### Crystals that contain chromium and their calculated maximum atomic spin moment and density of states near the Fermi level

For 8 crystals that contain chromium, the maximum atomic spin moment and density of states near the Fermi level were computed at the revPBE level with GPAW 26.7.0. The results are collected in the table. Structural relaxation was carried out in advance with PBEsol.

| crystal | max. spin moment of an atom (μB) | DOS within 0.2 eV of the Fermi level (states/eV per atom) |
|---|---|---|
| NbCr2AlSe6 (R3) | 2.551 | 0.28 |
| MnCrO4 (Cmmm) | 2.442 | 0.31 |
| Ta2CrC3 (Immm) | 2.038 | 0.32 |
| MgCrPBr (Pmm2) | 3.334 | 0.40 |
| CrCdTe2 (R3m) | 3.413 | 0.50 |
| CrCdSe2 (R3m) | 3.381 | 0.52 |
| TiCrCN (R3m) | 1.819 | 0.66 |
| CrN (rock salt) | 2.091 | 1.21 |

The values in the table give no indication of a clear link between the density of states near the Fermi level and the maximum atomic spin moment. Among the crystals listed, CrCdTe2 has the largest maximum atomic spin moment, at 3.413 μB, and TiCrCN the smallest, at 1.819 μB.